### Computed maximum shift of a host atom and maximum atomic spin moment of point defects in crystals that contain bismuth

Listed are 12 point defects in crystals that contain bismuth with their maximum shift of a host atom and maximum atomic spin moment, as calculated in the unnamed code with r2SCAN.

```
crystal	crystal structure	defect	max. shift of a host atom (Å)	max. spin moment of an atom (μB)
InBi2SbTe4S2	–	Bi-on-Te antisite (site 4 of 4), sheet, cell of 20 atoms	0.07	0.24
LaPtBi	half-Heusler	B interstitial, cell of 25 atoms	0.14	0.32
Na3Bi	Fm-3m	Bi vacancy, cell of 31 atoms	0.22	0.03
Ba2FeBiO6	Fm-3m	O vacancy, cell of 29 atoms	0.23	3.34
MoBiF6	R-3	Mo-on-Bi antisite, cell of 32 atoms	0.28	2.06
KBiS2	R-3m	Bi-on-S antisite, cell of 28 atoms	0.31	0.25
LiRuBi2O6	P2_1/c	O vacancy (4-fold site), cell of 39 atoms	0.32	1.59
BiFeO3	R3c	O vacancy, cell of 39 atoms	0.32	3.74
NaTi2BiO6	R3	Bi-on-Ti antisite (6-fold site), cell of 40 atoms	0.36	0.15
Ba3FeBi2O9	P-3m1	O vacancy (next to 2 Bi), cell of 29 atoms	0.37	3.54
KBi2SbO6	R3	K vacancy, cell of 39 atoms	0.39	0.14
Ba2TaBiO6	R-3	Ta-on-Ba antisite, cell of 40 atoms	0.91	0.08
```

The largest maximum shift of a host atom was found for the Ta-on-Ba antisite in Ba2TaBiO6, at 0.91 Å. The smallest maximum shift of a host atom was that of the Bi-on-Te antisite in InBi2SbTe4S2, at 0.07 Å. The data gave no sign of a clear link between maximum shift of a host atom and maximum atomic spin moment. Of the crystals listed, 3 contain barium. Their mean maximum shift of a host atom was 0.50 Å, that of the others 0.27 Å.